# Table of distance to the site's neighbours and substitution energy for oxygen-doped crystals

Below are distance to the site's neighbours and substitution energy of 15 oxygen-doped crystals. All values were calculated with SevenNet-0 in SevenNet 0.13.0.

| crystal | crystal structure | defect | mean distance to neighbours (Å) | substitution energy (eV) |
|---|---|---|---|---|
| InP | rock salt | O-doped, cell of 32 atoms | 2.76 | -1.82 |
| Ca3PbF8 | Pm-3m | O-doped, cell of 24 atoms | 2.67 | 3.43 |
| HfC | I4/mmm | O-doped, +0.5% biaxial strain in the (001) plane, cell of 32 atoms | 2.38 | -3.91 |
| Hf3NbN4 | Pm-3m | O-doped, cell of 32 atoms | 2.36 | -0.83 |
| CaF2 | fluorite | O-doped, cell of 48 atoms | 2.35 | 3.56 |
| Ta6AlSiC4 | P-6m2 | O-doped, cell of 48 atoms | 2.33 | -1.42 |
| AlIn5P6 | P-4m2 | O-doped, cell of 24 atoms | 2.32 | -1.01 |
| TaNb3N4 | P-6m2 | O-doped, cell of 32 atoms | 2.28 | -1.32 |
| Sc4AlN5 | R-3m | O-doped, cell of 40 atoms | 2.26 | -3.07 |
| Sc5AlN6 | C2/m | O-doped, cell of 24 atoms | 2.26 | -3.11 |
| ZrH2 | I4/mmm | O-doped, cell of 48 atoms | 2.20 | -3.12 |
| Sn3N4 | P6_3/m | O-doped, cell of 28 atoms | 2.13 | -2.77 |
| ZnS | zinc blende | O-doped, cell of 32 atoms | 2.09 | -0.51 |
| Cs3AlF6 | Fm-3m | O-doped, cell of 40 atoms | 1.90 | 3.95 |
| KAuF4 | I4/mcm | O-doped, cell of 24 atoms | 1.90 | 2.62 |

Distance to the site's neighbours and substitution energy are not clearly related here. Neutral defects only. Energies assume exchange of atoms with the pure elements.